Calculations with PET-OMAD-S in UPET give the volume per atom and density listed below for 12 crystals of space group Pm. Unlike the other columns, the mean atomic mass is not calculated but taken from the formula. Not all of the crystals considered here are necessarily accessible, since calculations of this kind do not decide that, and some exist only on paper.

```
crystal        volume per atom (Å³)  density (g/cm³)  mean atomic mass (u)
Si2GeSnO8                       9.3              5.6                  31.3
Al3GaO6                         9.5              4.3                  24.7
Fe3NiP4                        11.2              6.5                  43.8
Hf2GeN4                        14.7              7.8                  69.4
Ni3PdSi2Sn2                    15.0              8.0                  72.0
HfTiNb2Si4                     15.3              7.1                  65.6
Ti3GeO8                        16.1              3.0                  28.7
AlGaAsN                        17.6              4.4                  46.4
Al7InSb3As2P3                  24.6              3.8                  57.0
In3AgSbAsSe2                   29.3              5.7                 100.9
In4Sb2AsP                      30.6              5.5                 101.1
Sr6CaLa7                       40.9              4.5                 109.9
```

Crystals with a higher mean atomic mass tend to have a larger volume per atom as well. The tendency does not hold for every pair. For Hf2GeN4, the mean atomic mass is higher than for Ti3GeO8 (69.4 u and 28.7 u), but the volume per atom is smaller (14.7 Å³ and 16.1 Å³). Similarly, Ni3PdSi2Sn2 and AlGaAsN do not conform. The mean atomic mass of Ni3PdSi2Sn2, 72.0 u, is higher than the 46.4 u of AlGaAsN. Even so, the volume per atom of Ni3PdSi2Sn2 (15.0 Å³) is smaller than that of AlGaAsN (17.6 Å³). Among the crystals listed, 3 contain indium. Their mean volume per atom is 28.2 Å³, compared with 16.6 Å³ for the rest. The volume per atom is largest for Sr6CaLa7, at 40.9 Å³, and smallest for Si2GeSnO8, at 9.3 Å³.